Mean nearest-neighbour distance and formation energy of crystals that contain selenium

The table lists the mean nearest-neighbour distance and formation energy of 9 crystals that contain selenium, calculated with PBEsol in the unnamed code. The formula alone fixes the mean atomic mass, so this column does not depend on the calculations.

| crystal | structure | mean atomic mass (u) | mean nearest-neighbour distance (Å) | formation energy (eV/atom) |
|---|---|---|---|---|
| TiSeO | half-Heusler | 48 | 2.45 | −1.109 |
| AlSe | rock salt | 53 | 2.70 | −0.460 |
| Co2NiSe4 | spinel | 70 | 2.28 | −0.395 |
| Nb2Se5 | C2/m | 83 | 2.41 | −0.365 |
| GaInTeSe | Ima2 | 98 | 2.69 | −0.357 |
| Pd6Te5Se | R32 | 113 | 2.73 | −0.357 |
| Pt2SeS | P-6m2 | 125 | 2.59 | −0.025 |
| FeGe2Te2Se | P1 | 89 | 2.62 | 0.041 |
| Tl8Te2SeC4S | R3m | 128 | 2.40 | 0.857 |

In this table, the mean nearest-neighbour distance and the mean atomic mass show no clear relation. A similar mean nearest-neighbour distance, 2.70 Å for AlSe and 2.69 Å for GaInTeSe, does not bring a similar mean atomic mass. The values are 53 u and 98 u.

These calculations leave open whether every crystal here can be made. Some of them exist only on paper.